Table of densities of states near the Fermi level for crystals of three elements

We calculated the densities of states near the Fermi level of 16 crystals of three elements. The method was PBEsol, and the program was FLEUR MaX-R8.1. The results are in the table. The mean atomic mass came from the formula alone, not from the calculations.

```
crystal      structure  mean atomic mass (u)  DOS within 0.2 eV of the Fermi level (states/eV per atom)
AlCuRu            I4mm                  63.9                                                      0.975
CuAgRu            I4mm                  90.8                                                      0.932
CoRuSi    half-Heusler                  62.7                                                      0.931
Fe4CoNi             Pm                  56.8                                                      0.918
In2Ni3Pd         P-6m2                  85.4                                                      0.869
GaCoCu2        Heusler                  63.9                                                      0.757
HfAlNi2        Heusler                  80.7                                                      0.713
TaNbW2           F-43m                 160.4                                                      0.674
Ag2HgBi          F-43m                 156.3                                                      0.600
CoNiB2          Pmn2_1                  34.8                                                      0.458
CoPdSn4         P4/mmm                 106.7                                                      0.431
HfNbN2          P4/mmm                  74.9                                                      0.424
Al4CuRh           Cmmm                  45.7                                                      0.405
TiMoN2            Pnnm                  43.0                                                      0.393
Ti2CS         P6_3/mmc                  35.0                                                      0.238
Bi2TeO2         I4/mmm                 115.5                                                      0.043
```

The density of states near the Fermi level ranged from 0.043 states/eV per atom for Bi2TeO2 to 0.975 states/eV per atom for AlCuRu. No clear pattern connected mean atomic mass with density of states near the Fermi level among these crystals. The 3 crystals that contain ruthenium had a mean density of states near the Fermi level of 0.946 states/eV per atom. The others averaged 0.533 states/eV per atom.